**Onset of strong absorption, extinction coefficient at 589 nm and extinction coefficient at 193 nm for a set of crystals that contain phosphorus**

The table lists the onset of strong absorption, extinction coefficient at 589 nm and extinction coefficient at 193 nm of 7 crystals that contain phosphorus. All values were calculated with r2SCAN (shifted to the evGW0@r2SCAN gap) in VASP.

| crystal | onset of absorption above 10 per μm (eV) | extinction coefficient at 589 nm | extinction coefficient at 193 nm |
|---|---|---|---|
| Si2PN3 (P2_1) | 3.872 | 0.00 | 1.33 |
| MgP4 (P2_1/c) | 2.965 | 0.07 | 2.41 |
| Mg2AsP7 (P1) | 2.804 | 0.11 | 2.54 |
| Ge2PN3 (P2_1) | 2.725 | 0.00 | 1.76 |
| Sc2In2P3F3 (C2) | 2.436 | 0.21 | 1.67 |
| MgAs2P2 (P2_1/c) | 2.360 | 0.24 | 2.67 |
| MgAs3P (Pc) | 2.210 | 0.36 | 2.73 |

In most cases, the extinction coefficient at 589 nm is higher where the extinction coefficient at 193 nm is higher. This is a tendency, not a rule. Compare MgP4 and Sc2In2P3F3. MgP4 has the higher extinction coefficient at 193 nm, 2.41 against 1.67. But its extinction coefficient at 589 nm is lower, 0.07 against 0.21. MgAs3P has the highest extinction coefficient at 193 nm in the table, 2.73. Si2PN3 has the lowest extinction coefficient at 193 nm, 1.33. Mean extinction coefficient at 193 nm: 2.59 for the 4 crystals that contain magnesium, 1.59 for the others.